## Point defects in crystals that contain tantalum: distance to the site's neighbours and change in volume per atom

This table presents the distance to the site's neighbours and change in volume per atom of 17 point defects in crystals that contain tantalum. The values were computed with r2SCAN+SOC using the unnamed plane-wave code.

| crystal | crystal structure | defect | mean distance to neighbours (Å) | change in volume (%) |
|---|---|---|---|---|
| Ta2O5 | Pmmn | 25% V | 1.933 | -3.2 |
| TaW2Mo2C5 | P3m1 | 16.7% Mn | 2.142 | -1.4 |
| Ta5B6 | Cmmm | 16.7% N | 2.144 | 3.3 |
| TaNb2C3 | P2/m | Ti-doped, cell of 24 atoms | 2.215 | -0.6 |
| TaN | WC type | C-doped, cell of 36 atoms | 2.222 | 0.4 |
| LiTaO3 | R3c | Sb-doped, cell of 70 atoms | 2.243 | 3.0 |
| TaMoN | P4/nmm | 12.5% As | 2.432 | 5.3 |
| NaLiTaNbO6 | R3 | Pb-doped, cell of 40 atoms | 2.557 | 2.9 |
| TaP | I4_1md | Sc-doped, cell of 36 atoms | 2.571 | 0.7 |
| TaCo3 | Cu3Au type | Hf-doped, cell of 32 atoms | 2.580 | 0.6 |
| TaBe2 | cubic Laves | Mo-doped, cell of 24 atoms | 2.697 | -1.1 |
| Ta2Si | I4/mcm | Cd-doped, cell of 24 atoms | 2.700 | 2.2 |
| Mg2TaPt3 | P4/mmm | Zn-doped, cell of 24 atoms | 2.780 | -0.8 |
| TaV2 | cubic Laves | W-doped, cell of 24 atoms | 2.954 | -0.7 |
| Ta2GaC | P6_3/mmc | Hg-doped, cell of 32 atoms | 2.997 | 1.2 |
| Ta | bcc | 1.85% Y | 3.001 | 0.6 |
| Ta3Au | Pm-3n | Hf-doped, cell of 32 atoms | 3.050 | 0.5 |

The change in volume per atom and the distance to the site's neighbours show no evident connection across these crystals.